# Table: maximum zone-centre phonon frequency without LO shift and effective electron mass of crystals that contain nitrogen

You'll find 16 crystals that contain nitrogen listed below together with their maximum zone-centre phonon frequency without LO shift and effective electron mass, each calculated with GFN1-xTB using tblite 0.8.0.

```
crystal    structure  max. phonon at Γ, no LO shift (cm⁻¹)  electron mass (mₑ)
HfSi5N8          I-4                                854.64                 4.4
TiSi4GeN8        I-4                                798.58                 4.1
Si4GePbN8         Pm                                987.35                 1.5
B6AsN5           R32                               1385.48                 1.0
BN              Fmm2                               1255.09                 0.9
B4PN3           Imm2                               1496.45                 0.8
B3P2N         Cmc2_1                                905.71                 0.6
Si2PbN4           Cc                                928.53                 0.5
Si5SnN8        F-43m                                831.65                 0.4
HfSi4GeN8      F-43m                                868.38                 0.4
GaB5P2N4        Amm2                               1312.29                 0.4
B4AsP2N         Amm2                                892.30                 0.4
B6AsN5         P-62m                               1385.93                 0.3
AlB7P4N4        Pmm2                               1214.85                 0.3
AlB3As2N2         Cm                                871.76                 0.3
Si5SnN8         R-3m                                776.09                 0.3
```

Averaged over the 3 crystals that contain germanium, the effective electron mass is 2.0 mₑ. For the others it is 0.8 mₑ. The maximum zone-centre phonon frequency without LO shift does not follow the effective electron mass in any clear way in this set.